Computed degree of spin polarisation near the Fermi level, density and Fermi velocity, crystals that contain terbium

For 12 crystals that contain terbium, the table gives the degree of spin polarisation near the Fermi level, density and Fermi velocity as calculated with PBEsol in VASP 6.6.1.

<table>
<tr><th>crystal</th><th>degree of spin polarisation (%)</th><th>density (g/cm³)</th><th>mean Fermi velocity (×10⁵ m/s)</th></tr>
<tr><td>TbBi (rock salt)</td><td>95</td><td>9.85</td><td>0.4</td></tr>
<tr><td>TbAs (rock salt)</td><td>96</td><td>8.13</td><td>0.5</td></tr>
<tr><td>LiTbBi (half-Heusler)</td><td>91</td><td>8.56</td><td>0.5</td></tr>
<tr><td>TbS (rock salt)</td><td>93</td><td>7.74</td><td>0.7</td></tr>
<tr><td>TbSe (rock salt)</td><td>91</td><td>8.35</td><td>0.7</td></tr>
<tr><td>TbTe (rock salt)</td><td>91</td><td>8.19</td><td>0.8</td></tr>
<tr><td>TbGaAs (P-6m2)</td><td>85</td><td>8.06</td><td>0.9</td></tr>
<tr><td>LiTbIn (half-Heusler)</td><td>75</td><td>6.46</td><td>1.0</td></tr>
<tr><td>TbZn2Ga (Heusler)</td><td>80</td><td>8.48</td><td>1.3</td></tr>
<tr><td>TbGaAg2 (Heusler)</td><td>82</td><td>9.64</td><td>1.3</td></tr>
<tr><td>TbGaCd2 (Heusler)</td><td>78</td><td>8.77</td><td>1.4</td></tr>
<tr><td>TbZn2Ge (Heusler)</td><td>76</td><td>8.28</td><td>1.7</td></tr>
</table>

Sorting by density does not bring the degree of spin polarisation near the Fermi level values into any clear order. Along TbS 7.74 g/cm³, TbSe 8.35 g/cm³, TbTe 8.19 g/cm³, where one element moves down its group, the density goes up at some steps and down at others. Of all crystals in the table, TbBi has the highest density (9.85 g/cm³) and LiTbIn the lowest (6.46 g/cm³).